**Density, minimum optical phonon frequency and band gap of crystals of space group Pm-3m that contain selenium**

The following table contains calculated values: the density, minimum optical phonon frequency and band gap of 6 crystals of space group Pm-3m that contain selenium, obtained with PBEsol in Quantum ESPRESSO. The mean atomic mass is not a result of the calculations. It follows directly from the chemical formula.

| crystal | density (g/cm³) | mean atomic mass (u) | min. optical phonon at Γ (cm⁻¹) | band gap (eV) |
|---|---|---|---|---|
| Sr3CaSe4 | 4.48 | 77 | 65.77 | 2.00 |
| Sr4Te3Se | 4.88 | 102 | 48.48 | 1.62 |
| Ba4Te3Se | 5.19 | 126 | 41.15 | 1.49 |
| Ca4Te3Se | 4.34 | 78 | 55.45 | 1.42 |
| Pb4Te3Se | 8.34 | 161 | -41.13 | 0.00 |
| NbSe | 6.90 | 86 | -102.62 | 0.00 |

As the minimum optical phonon frequency increases, the density mostly decreases. Not every pair follows this pattern. For Sr3CaSe4 the minimum optical phonon frequency is 65.77 cm⁻¹ and for Ca4Te3Se it is 55.45 cm⁻¹, so Sr3CaSe4 has the higher minimum optical phonon frequency, yet the density of Sr3CaSe4, 4.48 g/cm³, is higher than the 4.34 g/cm³ of Ca4Te3Se. The highest minimum optical phonon frequency is found for Sr3CaSe4 and the lowest for NbSe. Band gaps calculated with PBEsol are usually smaller than measured ones. A negative number in this phonon table stands for an imaginary frequency. It indicates that the crystal is not stable in the structure considered.